### Elastic constant C11, elastic constant C12, volume per atom and elastic constant C44 of crystals of space group Pm-3m

Using MACE 0.3.16 and MACE-MPA-0, the elastic constant C11, elastic constant C12, volume per atom and elastic constant C44 were calculated for 8 crystals of space group Pm-3m. The results are tabulated below.

```
crystal  C11 (GPa)  C12 (GPa)  volume per atom (Å³)  C44 (GPa)
Bi           111.9          6                35.106        3.4
K3AuO         37.0          8                29.268        9.0
Na3IO         59.8         21                21.520       32.7
Y3ScO        104.3         50                23.449       61.3
Sc3GaO       183.9         66                16.748       67.9
S             78.1        108                17.300       20.0
TiNb3N4      609.2        150                10.664       39.2
Ta3NbC4      733.4        195                11.243      175.0
```

Among the crystals listed, Ta3NbC4 has the highest elastic constant C11, at 733.4 GPa, while K3AuO has the lowest, at 37.0 GPa. There is a general tendency for the elastic constant C11 to increase along with the elastic constant C12, with some departures from it. A case that does not fit is the comparison of Na3IO (elastic constant C12 21 GPa, elastic constant C11 59.8 GPa) with Bi (elastic constant C12 6 GPa, elastic constant C11 111.9 GPa), where the higher elastic constant C12 is accompanied by a lower elastic constant C11. For the 4 entries that contain oxygen, the elastic constant C11 averages 96.2 GPa. The corresponding mean for the other entries is 383.1 GPa.